### Crystals that contain hydrogen: mean nearest-neighbour distance and maximum zone-centre phonon frequency without LO shift

This memo covers 10 crystals that contain hydrogen. Their mean nearest-neighbour distance and maximum zone-centre phonon frequency without LO shift were calculated with the unnamed plane-wave code using PBEsol, and the results are tabulated below.

\begin{tabular}{lrr}
\hline
crystal & mean nearest-neighbour distance (Å) & max. phonon at Γ, no LO shift (cm⁻¹) \\
\hline
LiHS (Ama2) & 1.73 & 2528.9 \\
MgH2 (rutile) & 1.93 & 1472.6 \\
KLuZnH6 (P3m1) & 1.90 & 1442.1 \\
TiH2 (I4/mmm) & 1.90 & 1371.6 \\
ZrH2 (I4/mmm) & 2.06 & 1304.0 \\
K2MgH4 (I4/mmm) & 2.22 & 1192.2 \\
Sr2CaGa3Ge3H3 (R3) & 2.10 & 1158.0 \\
BaH2 (Pnma) & 2.63 & 967.0 \\
CaH2 (fluorite) & 2.32 & 935.8 \\
SrH2 (fluorite) & 2.51 & 857.4 \\
\hline
\end{tabular}

A higher maximum zone-centre phonon frequency without LO shift tends to go with a smaller mean nearest-neighbour distance, although not in every case. Compare MgH2 with TiH2: maximum zone-centre phonon frequency without LO shift 1472.6 cm⁻¹ against 1371.6 cm⁻¹, mean nearest-neighbour distance 1.93 Å against 1.90 Å. Here the higher maximum zone-centre phonon frequency without LO shift comes with a larger mean nearest-neighbour distance, contrary to the tendency. At the top of the range for mean nearest-neighbour distance is BaH2, with 2.63 Å. At the bottom is LiHS, with 1.73 Å.